For 17 crystals that contain zinc, we calculated the Fermi velocity and volume per atom with PBE, using GPAW. The results are collected in the following table.

| crystal | structure | mean Fermi velocity (×10⁵ m/s) | volume per atom (Å³) |
|---|---|---|---|
| Ti2ZnPd | P4/mmm | 2.5 | 15.754 |
| Ti2ZnSi | Pmmm | 2.9 | 14.933 |
| TiZnNiCu | P4mm | 3.1 | 13.479 |
| ZnSiSbP | Pmm2 | 3.1 | 23.492 |
| Sc2ZnSn | P4/mmm | 3.2 | 20.701 |
| Ti2ZnPt | P4mm | 3.2 | 15.758 |
| Hf2ZnPt | P4mm | 3.9 | 18.402 |
| Zr2ZnPt | P4mm | 4.0 | 18.829 |
| MgZnTe2 | R-3m | 4.3 | 25.340 |
| Zn2CoAg | P4/mmm | 4.6 | 13.945 |
| ZnNiCu2 | P4/mmm | 6.2 | 12.056 |
| ZnSnTe2 | R-3m | 7.1 | 27.881 |
| LiZnAl | P4mm | 9.0 | 17.236 |
| ZnCu3 | Cu3Au type | 10.3 | 12.537 |
| Zn3Cd | Pmm2 | 11.0 | 17.076 |
| LiZn2Au | Heusler | 12.5 | 15.127 |
| Zn2CuAu | Heusler | 13.6 | 14.751 |

Of all crystals here, Ti2ZnPd comes out with the lowest Fermi velocity, 2.5 ×10⁵ m/s. At the other end is Zn2CuAu, with 13.6 ×10⁵ m/s. The Fermi velocity does not follow the volume per atom in any clear way in this set. Among the entries, 4 crystals contain titanium. Their Fermi velocity averages 2.9 ×10⁵ m/s, and that of the other crystals 7.1 ×10⁵ m/s. Ti2ZnSi has a volume per atom of 14.933 Å³ and LiZn2Au one of 15.127 Å³, nearly the same. The Fermi velocity, however, comes out as 2.9 ×10⁵ m/s for Ti2ZnSi and 12.5 ×10⁵ m/s for LiZn2Au.